Sheets that contain iodine: energy above the bulk, band gap and ionisation energy

VASP calculations with r2SCAN+D3(BJ) give the energy above the bulk, band gap and ionisation energy of the 9 sheets that contain iodine listed here.

| crystal | form | energy above the bulk (J/m²) | band gap (eV) | ionisation energy (eV) |
|---|---|---|---|---|
| BiI3 | 2 layers | 0.181 | 2.830 | 6.692 |
| CdI2 | 4 layers | 0.192 | 2.772 | 6.604 |
| LaI3 | 2 layers | 0.154 | 3.512 | 7.091 |
| CuI | 2 layers | 0.302 | 2.364 | 4.841 |
| HgI2 | 2 layers | 0.206 | 1.838 | 6.295 |
| MgZnI4 | 2 layers | 0.204 | 2.470 | 6.532 |
| BiIO | single layer | 0.270 | 1.934 | 6.575 |
| PbI2 | 2 layers | 0.169 | 2.862 | 6.585 |
| Cd2I3Cl | single layer | 0.171 | 2.704 | 6.626 |

Extremes of energy above the bulk: CuI at 0.302 J/m² and LaI3 at 0.154 J/m². Crystals with a higher energy above the bulk mostly have a smaller band gap. The trend does not hold for CuI and HgI2: with a higher energy above the bulk (0.302 J/m² against 0.206 J/m²), CuI has a larger band gap (2.364 eV against 1.838 eV).